Crystals that contain yttrium: calculated density and volume per atom

We calculate the density and volume per atom of 11 crystals that contain yttrium with PBEsol in GPAW, and the table below gives the results. The formula alone gives the mean atomic mass, so this column is not a calculated result.

| crystal | structure | density (g/cm³) | mean atomic mass (u) | volume per atom (Å³) |
|---|---|---|---|---|
| YTaGe2O8 | I-4 | 7.12 | 45.26 | 10.555 |
| YSc2In3N6 | C2/m | 6.81 | 50.61 | 12.338 |
| YOF | half-Heusler | 5.43 | 41.30 | 12.629 |
| Lu2YScO6 | R3 | 6.88 | 57.98 | 14.001 |
| LaYSc2O6 | R3 | 4.82 | 41.37 | 14.261 |
| YRh5 | P6/mmm | 10.14 | 100.58 | 16.468 |
| CsYO2 | P6_3/mmc | 5.89 | 63.45 | 17.902 |
| YCu | CsCl type | 6.28 | 76.23 | 20.154 |
| YNiPb3 | Cmmm | 10.20 | 153.84 | 25.043 |
| Y4PTe3 | Pm-3m | 6.03 | 96.17 | 26.484 |
| YPbBi2 | P4/mmm | 10.36 | 178.52 | 28.605 |

YTaGe2O8 gives the smallest volume per atom we find in this table, 10.555 Å³, while YPbBi2 gives the largest volume per atom, 28.605 Å³. Sorting the rows by volume per atom shows that the mean atomic mass mostly grows along with it, so a larger volume per atom tends to mean a higher mean atomic mass. The tendency does not hold for YOF and YTaGe2O8. Although YOF has the larger volume per atom of the two, 12.629 Å³ against 10.555 Å³, its mean atomic mass of 41.30 u is lower than the 45.26 u of YTaGe2O8. We split the table into the 5 crystals that contain oxygen and the others. The mean volume per atom is 13.870 Å³ for the first group and 21.515 Å³ for the second. Whether all of these crystals can be made lies outside what such calculations show, and some are known only on paper.